## Computed values: lattice parameter a, minimum direct gap, Young's modulus and elastic constant C13 of crystals of space group P-4m2 that contain selenium

The table lists the lattice parameter a, minimum direct gap, Young's modulus and elastic constant C13 of 8 crystals of space group P-4m2 that contain selenium. All values were calculated with PBEsol in GPAW 26.7.0.

```
crystal    a (Å)  minimum direct gap (eV)  Young's modulus (GPa)  C13 (GPa)
Be4Te3Se  3.8928                      1.7                    105         44
Zn2TeSe   4.1400                      0.9                     68         46
ZnCdSe2   4.1189                      0.7                     56         51
Mg2SeS    4.0986                      2.7                     45         47
MgCdSe2   4.2593                      1.4                     41         44
LiInSe2   4.1310                      1.2                     36         28
CsKMgSe2  4.8392                      1.8                     24         17
CsKZnSe2  4.7605                      1.1                     17         21
```

The Young's modulus ranges from 17 GPa for CsKZnSe2 to 105 GPa for Be4Te3Se. The Young's modulus tends to fall as the lattice parameter a rises. It is mostly lower where the lattice parameter a is larger. Check Zn2TeSe and Mg2SeS for yourself. Zn2TeSe has the larger lattice parameter a (4.1400 Å, against 4.0986 Å for Mg2SeS), yet its Young's modulus (68 GPa) is higher than that of Mg2SeS (45 GPa).